This table gives calculated values of the work function and mean nearest-neighbour distance for 7 single layers that contain sulfur. All values come from PBEsol calculations run in SIESTA.

| crystal | work function (eV) | mean nearest-neighbour distance (Å) |
|---|---|---|
| SnTeS | 5.19 | 2.7329 |
| Ta3SeS5 | 5.84 | 2.4761 |
| TiSeS | 5.61 | 2.4550 |
| HfMoS4 | 6.22 | 2.4444 |
| NbWS4 | 5.91 | 2.4193 |
| ReWMo2S8 | 4.01 | 2.3971 |
| CrS2 | 5.87 | 2.3274 |

For these crystals, knowing the mean nearest-neighbour distance tells you little about the work function. With 2.7329 Å, the mean nearest-neighbour distance of SnTeS is the largest in this table. The mean nearest-neighbour distance of CrS2, 2.3274 Å, is the smallest.